The table lists the band gap and formation energy of 11 crystals that contain oxygen, calculated with PBEsol in VASP.

```
crystal	structure	band gap (eV)	formation energy (eV/atom)
Ca4OF6	P4_2/nmc	4.8	-3.78
Y2TaNbO8	Pnc2	3.0	-3.14
HfGe2SnO8	Cmm2	1.8	-2.19
Li2NbVO6	Fm-3m	0.6	-2.35
TaRuO4	Pmn2_1	0.0	-2.02
Sc2NbO5	Cmc2_1	0.0	-3.22
VPbNO2	P4/mmm	0.0	-1.27
VInO3	Pnma	0.0	-1.94
BaPt3O6	Cmmm	0.0	-0.99
Fe3Co3O8	R-3m	0.0	-1.15
MgCu2WO6	R3	0.0	-1.62
```

Of the crystals in the table, BaPt3O6 has the highest formation energy at −0.99 eV/atom, and Ca4OF6 has the lowest, at −3.78 eV/atom. As a rule, a larger band gap goes with a lower formation energy, though the pattern is not strict. The trend does not hold everywhere. Compared with Sc2NbO5, HfGe2SnO8 has a larger band gap (1.8 eV against 0.0 eV), but its formation energy is higher (−2.19 eV/atom against −3.22 eV/atom). The 3 crystals that contain niobium have a mean formation energy of −2.90 eV/atom, compared with −1.87 eV/atom for the others.